# Films that contain gallium: calculated electron affinity, minimum direct gap and ionisation energy

Here we compare 14 films that contain gallium in terms of their electron affinity, minimum direct gap and ionisation energy. The values were computed with PBE, using GPAW.

```
crystal           crystal structure                    film  electron affinity (eV)  minimum direct gap (eV)  ionisation energy (eV)
AlGa2As2P(010)                 Imm2                   6.0 Å                     4.8                      0.7                    5.11
GaIn5As6(010)                    Cm                  19.5 Å                     4.5                      0.3                    4.79
Ga2Te3(010)                      Cc                   6.4 Å                     4.4                      0.9                    4.97
GaN(110)                          –  8 Å, Ga at the surface                     4.3                      1.6                    5.75
Ga2PN(11-20)                    R3m                   7.1 Å                     4.3                      1.1                    5.27
GaIn2SbAs2(010)                Imm2                   6.5 Å                     4.2                      0.6                    4.53
Ga2BAs3(11-20)                 P3m1                   7.7 Å                     4.2                      1.1                    4.98
GaP(110)                zinc blende                  11.7 Å                     4.1                      1.8                    5.29
AlGa2SbAs2(100)               I-4m2                   8.4 Å                     4.0                      0.8                    4.79
AlGa2SbP2(11-20)               P3m1                   8.1 Å                     3.9                      1.3                    4.91
GaAgSbCl(11-20)                 R3m                   8.7 Å                     3.7                      1.6                    5.22
GaInSb2(11-20)                 P3m1                   4.5 Å                     3.7                      1.4                    5.06
GaAlN2(11-20)                  P3m1                   7.9 Å                     3.6                      2.1                    5.71
Al2GaAs2P(010)                   Cm                   4.0 Å                     3.5                      2.1                    5.50
```

As a rule, crystals with a higher ionisation energy also tend to have a larger minimum direct gap, though the tendency is not strict. One exception is AlGa2As2P(010): its ionisation energy of 5.11 eV is higher than that of AlGa2SbP2(11-20) (4.91 eV), but its minimum direct gap, 0.7 eV, is smaller than the 1.3 eV of AlGa2SbP2(11-20). The 3 crystals that contain nitrogen have a mean ionisation energy of 5.58 eV, the others one of 5.01 eV. The ionisation energy spans a range from 4.53 eV for GaIn2SbAs2(010) to 5.75 eV for GaN(110).